Results for crystals of space group P-4m2 that contain nickel: density and lattice parameter a

For 15 crystals of space group P-4m2 that contain nickel, density and lattice parameter a were calculated with EAM in LAMMPS. The table sums up what came out.

```
crystal      density (g/cm³)  a (Å)
Fe3Co2Ni7              8.655   3.55
Fe2Co2Ni7Cu            8.743   3.55
Fe2Co3Ni3              8.628   3.55
Co3Ni3Cu2              8.892   3.55
Co2Ni3Cu3              8.922   3.56
Fe3Co2Ni3              8.530   3.58
FeCo3Ni3Pt            11.050   3.60
Co3Ni3Pt2             13.239   3.60
FeCo2Ni4Pd             9.204   3.61
FeCo3Ni3Pd             9.175   3.61
Co3Ni3PtW             12.858   3.65
Fe2Ni3Pt3             14.886   3.66
FeNi3Pd3Pt            11.939   3.72
Fe2Ni3Au3             13.607   3.76
TiFeNi3Pt3            13.877   3.83
```

In most cases a larger lattice parameter a goes along with a higher density. Fe3Co2Ni3 and Co3Ni3Cu2 are a case where it does not hold. Fe3Co2Ni3 has 3.58 Å for lattice parameter a and Co3Ni3Cu2 has 3.55 Å, yet the density of Fe3Co2Ni3 is lower, at 8.530 g/cm³ against 8.892 g/cm³. The lattice parameter a hardly differs between Co3Ni3Pt2 (3.60 Å) and FeCo3Ni3Pd (3.61 Å), while the density clearly does (13.239 g/cm³ and 9.175 g/cm³). Averaged over the 11 crystals that contain cobalt, the density is 9.809 g/cm³. The others average 13.577 g/cm³. Of all the crystals listed, Fe2Ni3Pt3 has the highest density (14.886 g/cm³) and Fe3Co2Ni3 the lowest (8.530 g/cm³).